Computed surface energy, ionisation energy and band gap of films that contain arsenic

This table covers 11 films that contain arsenic. For each crystal it gives surface energy, ionisation energy and band gap, as calculated with PBEsol in GPAW.

```
crystal           crystal structure    film  surface energy (J/m²)  ionisation energy (eV)  band gap (eV)
Mg2AsCl(11-20)                  R3m  10.9 Å                 -0.038                    4.54          0.741
InBAs2(11-20)                   R3m   5.7 Å                  0.198                    4.29          0.418
Al3InBi3As(010)                  Cm  11.1 Å                  0.415                    4.51          0.342
Al3BiSbAs(11-20)               P3m1   8.6 Å                  0.535                    4.79          0.612
GaIn3As4(010)                    Cm  10.6 Å                  0.560                    4.89          0.725
BaZn2As2(101)                I4/mmm   7.8 Å                  0.634                    4.47          0.575
In3AsP2(11-20)                 P3m1   6.3 Å                  0.678                    5.12          0.471
Al3In2As5(100)                 Imm2   8.3 Å                  0.688                    5.24          1.095
Ba2CdAs2(100)                Cmc2_1   6.8 Å                  0.833                    3.46          0.657
Al2GaAs3(010)                  Imm2  18.1 Å                  0.836                    5.18          0.860
Al2AsP(11-20)                   R3m  13.8 Å                  0.887                    5.49          0.803
```

The ionisation energy ranges from 3.46 eV for Ba2CdAs2(100) to 5.49 eV for Al2AsP(11-20). A higher ionisation energy mostly goes with a larger band gap. This is a tendency, not a strict rule. One exception is Al3InBi3As(010). Its ionisation energy of 4.51 eV exceeds the 3.46 eV of Ba2CdAs2(100). Its band gap, 0.342 eV, is nevertheless smaller than the 0.657 eV of Ba2CdAs2(100).